The table lists 8 films that contain fluorine with their ionisation energy and band gap, calculated with HSE06 in the unnamed code. A relaxation with PBEsol preceded these calculations and fixed the structures.

| crystal | crystal structure | film | ionisation energy (eV) | band gap (eV) |
|---|---|---|---|---|
| BaNiF6(11-20) | – | 11 Å, F at the surface | 10.54 | 3.7 |
| ZnSnF6(10-10) | R-3 | 7.6 Å | 10.05 | 4.3 |
| CrF3(10-10) | R-3c | 7.1 Å | 8.45 | 3.2 |
| PbClF(100) | P4/nmm | 4.1 Å | 7.74 | 4.8 |
| Ge3F(111) | – | 10 Å, H-capped, F at the surface | 7.67 | 0.9 |
| Sr2Fe2Se2OF2(100) | I4/mmm | 4.0 Å | 5.11 | 1.8 |
| Sr10H2N5F3(001) | – | 13 Å, H at the surface | 3.01 | 1.9 |
| Sr2NF(001) | – | 13 Å, F at the surface | 2.90 | 1.7 |

A larger band gap tends to go with a higher ionisation energy in this table. The tendency does not hold for PbClF(100) and BaNiF6(11-20). Although PbClF(100) has the larger band gap, 4.8 eV compared with 3.7 eV, its ionisation energy of 7.74 eV is lower than the 10.54 eV of BaNiF6(11-20). Sr10H2N5F3(001) and Ge3F(111) form a further exception: Sr10H2N5F3(001) has the larger band gap (1.9 eV against 0.9 eV), yet its ionisation energy of 3.01 eV is lower than the 7.67 eV of Ge3F(111). Among these crystals, Ge3F(111) has the smallest band gap, 0.9 eV, while that of PbClF(100) is largest, 4.8 eV. Averaged over the 3 crystals that contain strontium, the band gap is 1.8 eV. For the remaining crystals the mean is 3.4 eV.